### Crystals of space group R3c: calculated band gaps

The table below lists the band gaps of 7 crystals of space group R3c, calculated with RPBE in SIESTA. All geometries come from an earlier relaxation with PBEsol. Unlike the other columns, the mean atomic mass is taken from the formula rather than calculated. Calculated with RPBE, band gaps are usually smaller than those measured.

```
crystal  mean atomic mass (u)  band gap (eV)
ScAlO3                  23.99          4.772
AlGaO3                  28.94          4.022
LiNbO3                  29.57          3.461
NaNbO3                  32.78          2.630
AlInO3                  37.96          2.576
AlBiO3                  56.79          2.913
ScBiO3                  60.39          3.176
```

- At the top of the band gap range sits ScAlO3 with 4.772 eV. At the bottom is AlInO3 with 2.576 eV.
- As a general tendency, a larger band gap goes with a lower mean atomic mass in this table.
- One exception: ScBiO3 has the larger band gap (3.176 eV against 2.630 eV for NaNbO3), yet its mean atomic mass (60.39 u) is higher than that of NaNbO3 (32.78 u).